**Calculated maximum atomic spin moments of crystals that contain zinc**

So far, 12 crystals that contain zinc have been calculated with LDA in FLEUR MaX-R8.1, and their maximum atomic spin moments are listed in the table. All structures come from an earlier relaxation with PBEsol. As for the mean atomic mass, it is given by the formula rather than computed.

```
crystal,max. spin moment of an atom (μB),mean atomic mass (u)
MnZnS2 (R3m),4.1,46
MnZnS2 (Cm),3.8,46
ZnFeO2 (C2/m),3.4,38
Mn2ZnO4 (I4_1/amd),3.4,34
NdZn2Si2 (I4/mmm),3.3,66
MnZn (CsCl type),2.6,60
ZnAlFe2Co4 (P4/mmm),2.6,55
Mn2ZnAl (P4/mmm),2.3,51
Zn2Fe3Au (P-3m1),2.3,83
ErZnPb (half-Heusler),2.3,147
ZnFe (CsCl type),1.8,61
VZn2Ge (P4/mmm),0.0,64
```

Among these crystals, MnZnS2 (R3m) has the largest maximum atomic spin moment (4.1 μB) and VZn2Ge the smallest (0.0 μB). Where the mean atomic mass is higher, the maximum atomic spin moment is usually smaller. Against this trend, NdZn2Si2 has a higher mean atomic mass than Mn2ZnAl (66 u and 51 u), but its maximum atomic spin moment of 3.3 μB is larger than the 2.3 μB of Mn2ZnAl. ErZnPb and VZn2Ge also go against the tendency. Although the mean atomic mass of ErZnPb is higher (147 u against 64 u), its maximum atomic spin moment of 2.3 μB is larger than the 0.0 μB found for VZn2Ge. Averaged over the 5 crystals that contain manganese, the maximum atomic spin moment is 3.2 μB, compared with 2.2 μB for all others.